Calculated minimum direct gap and lattice parameter a of crystals of space group P3_121

Each row holds one of 8 crystals of space group P3_121, together with its minimum direct gap and lattice parameter a. The values come from PBE calculations run in VASP 6.6.1.

| crystal | minimum direct gap (eV) | a (Å) |
|---|---|---|
| BeBr2 | 5.0 | 6.25 |
| ZrO2 | 4.7 | 6.24 |
| BaZnO2 | 2.3 | 5.97 |
| BeCl2 | 6.5 | 5.86 |
| GaBiO4 | 1.0 | 5.30 |
| BeF2 | 8.4 | 4.83 |
| BeH2 | 6.2 | 4.20 |
| CdS | 0.9 | 4.09 |

Of all entries, BeF2 has the largest minimum direct gap (8.4 eV) and CdS the smallest (0.9 eV). No clear connection between minimum direct gap and lattice parameter a can be seen in these data. Of the entries, 4 contain beryllium. Their mean minimum direct gap is 6.5 eV, while the remaining crystals average 2.2 eV. A single element is replaced by the next heavier one from the same group in this series, and the minimum direct gap drops each time: BeF2 8.4 eV, BeCl2 6.5 eV, BeBr2 5.0 eV.